**Calculated substitution energy, change in volume per atom, distance to the site's neighbours and maximum gap near the Fermi level of point defects in crystals that contain indium**

Using PBEsol in the unnamed plane-wave code, we obtain the substitution energy, change in volume per atom, distance to the site's neighbours and maximum gap near the Fermi level of 13 point defects in crystals that contain indium. The table below lists the results.

```
crystal     crystal structure                      defect  substitution energy (eV)  change in volume (%)  mean distance to neighbours (Å)  max. gap near the Fermi level (eV)
Na3InP2O8                C2/m  Se-doped, cell of 42 atoms                      4.03                  4.50                             2.19                               2.956
Sc2GaInN4              P2_1/m  Pb-doped, cell of 32 atoms                      3.54                  3.68                             2.32                               0.835
Sc2AlInO6                  R3  Cd-doped, cell of 40 atoms                      6.83                  3.13                             2.22                               3.205
AlGa3In2N6               P3m1   P-doped, cell of 48 atoms                      1.80                  2.68                             2.21                               0.420
Sc2GaInO6                  R3  Sn-doped, cell of 40 atoms                      2.12                  2.30                             2.11                               2.940
In2O3                     R3m  Ce-doped, cell of 35 atoms                     -4.02                  2.13                             2.16                               0.795
GaInP2                     Cm  Se-doped, cell of 36 atoms                      0.56                  1.15                             2.55                               0.254
ScGaIn2O6                  R3  Hg-doped, cell of 40 atoms                      4.52                  0.67                             2.31                               1.827
YScIn2N4                 R-3m  Mg-doped, cell of 32 atoms                      3.49                 -0.10                             2.30                               1.881
AlGaInP3                 P3m1  Zn-doped, cell of 24 atoms                      1.23                 -0.72                             2.36                               1.132
In5AgSe4S4              P-42m  Al-doped, cell of 28 atoms                     -0.93                 -1.60                             2.36                               0.227
Sc3Ga2InN6                 Cm  Si-doped, cell of 48 atoms                     -1.06                 -1.64                             2.01                               1.349
GaIn3AsP3                  Cm  Zn-doped, cell of 32 atoms                      0.52                 -1.74                             2.39                               0.480
```

The table shows a general tendency for the substitution energy to increase along with the maximum gap near the Fermi level, although not in every case. The tendency does not hold for Si-doped Sc3Ga2InN6 and P-doped AlGa3In2N6. With 1.349 eV against 0.420 eV, Si-doped Sc3Ga2InN6 has the larger maximum gap near the Fermi level, yet its substitution energy is lower: -1.06 eV against 1.80 eV. The 5 crystals that contain oxygen have a mean maximum gap near the Fermi level of 2.345 eV, the others a mean of 0.822 eV. The maximum gap near the Fermi level ranges from 0.227 eV for Al-doped In5AgSe4S4 to 3.205 eV for Cd-doped Sc2AlInO6.

The defects are neutral, and their energies refer to atoms exchanged with the pure elements.